### Computed maximum atomic spin moment, maximum gap near the Fermi level, substitution energy and change in volume per atom of point defects in crystals that contain oxygen

Each row is one of 16 point defects in crystals that contain oxygen, and the columns give the maximum atomic spin moment, maximum gap near the Fermi level, substitution energy and change in volume per atom. The numbers are calculated, using PBE as implemented in the unnamed code.

| crystal | crystal structure | defect | max. spin moment of an atom (μB) | max. gap near the Fermi level (eV) | substitution energy (eV) | change in volume (%) |
|---|---|---|---|---|---|---|
| Mg2SiGeO6 | R3 | Al-doped, cell of 40 atoms | 0.061 | 4.33 | 1.76 | 1.191 |
| Al2P3H3O9 | P6_3/m | N-doped, cell of 34 atoms | 0.473 | 4.30 | 5.21 | 0.386 |
| Si2GeO6 | C2 | B-doped, cell of 36 atoms | 0.181 | 4.19 | 4.12 | -3.320 |
| YScTa2O8 | P2 | Zr-doped, cell of 48 atoms | 0.098 | 4.11 | 1.80 | 0.197 |
| MgAl2O4 | Imma | Zn-doped, cell of 28 atoms | 0.128 | 3.95 | 5.75 | 1.922 |
| ZrHfGe2O8 | I-4 | Al-doped, cell of 24 atoms | 0.106 | 3.88 | -1.34 | -0.225 |
| HfO2 | P4_2/mnm | N-doped, cell of 24 atoms | 0.601 | 2.72 | 5.36 | 0.825 |
| MgHfSi2O7 | C2 | Au-doped, cell of 44 atoms | 0.487 | 2.52 | 7.10 | 2.131 |
| V2ZnO6 | C2 | Ti-doped, cell of 36 atoms | 0.303 | 2.34 | 0.58 | 2.317 |
| LaHf2AgO6 | Pmn2_1 | N-doped, cell of 40 atoms | 0.372 | 2.01 | 4.90 | 0.417 |
| Mg3AlGaO6 | R3m | N-doped, cell of 44 atoms | 0.522 | 1.78 | 4.35 | 0.425 |
| SiGeO4 | P2_1/c | Bi-doped, cell of 48 atoms | 0.136 | 1.29 | 4.78 | 3.924 |
| LiCrO2 | C2/m | F-doped, cell of 32 atoms | 2.509 | 0.75 | 1.01 | 1.511 |
| MgZn2O3 | P3m1 | Cu-doped, cell of 36 atoms | 0.589 | 0.63 | 5.01 | -0.042 |
| Ti2CoNiO6 | R3 | Fe-doped, cell of 40 atoms | 3.487 | 0.46 | -0.58 | 0.138 |
| InCuO2 | R-3m | Co-doped, cell of 28 atoms | 2.732 | 0.29 | 2.26 | -2.825 |

The maximum gap near the Fermi level and the maximum atomic spin moment mostly pull in opposite directions here. Where the maximum gap near the Fermi level is larger, the maximum atomic spin moment is usually smaller. N-doped HfO2 and Bi-doped SiGeO4 go against the trend. N-doped HfO2 has the larger maximum gap near the Fermi level of the two (2.72 eV versus 1.29 eV), but its maximum atomic spin moment of 0.601 μB is larger than the 0.136 μB we get for Bi-doped SiGeO4. The maximum atomic spin moment is largest for Fe-doped Ti2CoNiO6 (3.487 μB) and smallest for Al-doped Mg2SiGeO6 (0.061 μB).

All defects here are neutral. Their energies assume that atoms are exchanged with the pure elements.